Calculated density of states near the Fermi level and defect formation energy of point defects in crystals that contain carbon

Below are 10 point defects in crystals that contain carbon with their density of states near the Fermi level and defect formation energy. The values come from PBE calculations in VASP 6.6.1.

\begin{tabular}{lrrrr}
\hline
crystal & crystal structure & defect & DOS within 0.4 eV of the Fermi level (states/eV per atom) & defect formation energy (eV) \\
\hline
SiGe4C & P3m1 & Si-on-C antisite, cell of 24 atoms & 0.11 & -2.0 \\
ZrHfCN & R3m & Zr-on-Hf antisite, +2\% biaxial strain in the (0001) plane, cell of 28 atoms & 0.25 & 0.1 \\
HfTaC2 & R-3m & Ta-on-Hf antisite, cell of 32 atoms & 0.27 & 0.7 \\
WMo3C4 & Pmm2 & Mo vacancy (site 2 of 2), cell of 31 atoms & 0.32 & 6.0 \\
Hf2TiCN2 & I4/mmm & C vacancy, cell of 29 atoms & 0.31 & 1.4 \\
Si3C2 & R-3m & F interstitial, cell of 41 atoms & 0.10 & -0.5 \\
Ca2Si3C & R32 & Ca vacancy (next to 4 C, 6 Ca and 10 Si), cell of 23 atoms & 0.30 & 1.4 \\
Ti2CN & R-3m & Ti vacancy (next to 3 C and 3 N), cell of 31 atoms & 0.27 & 5.8 \\
Ti4InSbC2 & P-6m2 & Ti-on-Sb antisite, cell of 32 atoms & 0.60 & 0.8 \\
Si2GeC & P-4m2 & C interstitial, cell of 33 atoms & 0.19 & 0.7 \\
\hline
\end{tabular}

The highest defect formation energy belongs to the Mo vacancy in WMo3C4 (6.0 eV) and the lowest to the Si-on-C antisite in SiGe4C (−2.0 eV). Where the defect formation energy is higher, the density of states near the Fermi level is mostly higher too. The Ti vacancy in Ti2CN and the Ti-on-Sb antisite in Ti4InSbC2 go against this: the Ti vacancy in Ti2CN has the higher defect formation energy (5.8 eV against 0.8 eV), yet its density of states near the Fermi level is lower (0.27 states/eV per atom against 0.60 states/eV per atom). Splitting the table, the 4 crystals that contain silicon average −0.1 eV in defect formation energy, while the others average 2.5 eV.

The defects are neutral, and their energies are for atoms exchanged with the pure elements.